Table of formation energy and net spin moment per atom for crystals of three elements

This table gives calculated formation energy and net spin moment per atom for 8 crystals of three elements. The calculations used PBE and were run in VASP 6.6.1. The chemical formula fixes the mean atomic mass, so this quantity requires no calculation.

```
crystal              formation energy (eV/atom)  net moment per atom (μB)  mean atomic mass (u)
KCo3Sn3 (Pmmn)                            0.157                      0.33                 81.72
V3Mn3B4 (Amm2)                           -0.607                      0.30                 36.09
Mn2Al8Mo (C2/m)                          -0.236                      0.26                 38.33
MnCr5Sb3 (Imm2)                           0.313                      0.24                 75.58
Ta5CrC6 (Cmmm)                           -0.512                      0.15                 85.73
La11Co4Ge6 (C2/m)                        -0.593                      0.14                104.74
Hf2FeNi3 (P6_3/mmc)                      -0.399                      0.00                 98.15
Nb6V4Pt5 (P4_2/mnm)                      -0.441                      0.00                115.77
```

In most cases, a crystal with a higher mean atomic mass than another has the smaller net spin moment per atom of the two. The tendency does not hold for KCo3Sn3 and Mn2Al8Mo: KCo3Sn3 has the higher mean atomic mass of the two, 81.72 u against 38.33 u, but its net spin moment per atom, 0.33 μB, is larger than that of Mn2Al8Mo, 0.26 μB. Averaged over the 3 crystals that contain manganese, the net spin moment per atom is 0.27 μB. The remaining crystals give a mean of 0.12 μB.